For 7 crystals of three elements, the formation energy and maximum zone-centre phonon frequency without LO shift given here were calculated with PET-OMat-S, using UPET 0.3.1. The mean atomic mass is not a result of the calculations but follows directly from the formula.

```
crystal    structure  formation energy (eV/atom)  mean atomic mass (u)  max. phonon at Γ, no LO shift (cm⁻¹)
NbMo7N8         P3m1                       -0.55                  54.8                                603.60
Si7Ge8Sn          Pm                        0.05                  56.0                                395.48
ZrRuSi2       Pmn2_1                       -0.69                  62.1                                393.93
Hg4CBr4       I4/mmm                        0.26                 126.0                                353.04
ZnPbS2          P3m1                       -0.53                  84.2                                293.07
NbRuGe2        I-4m2                       -0.09                  84.8                                274.04
Cu3Au3Sn2         Pm                       -0.04                 127.4                                169.49
```

- As a rule, though with some exceptions, the crystals with the higher maximum zone-centre phonon frequencies without LO shift have the lower mean atomic masses.
- Hg4CBr4 goes against this trend. Its maximum zone-centre phonon frequency without LO shift is higher than that of ZnPbS2, 353.04 cm⁻¹ against 293.07 cm⁻¹. Yet its mean atomic mass is higher, 126.0 u against 84.2 u.
- NbMo7N8 shows the highest maximum zone-centre phonon frequency without LO shift in the table (603.60 cm⁻¹), while the lowest belongs to Cu3Au3Sn2 (169.49 cm⁻¹).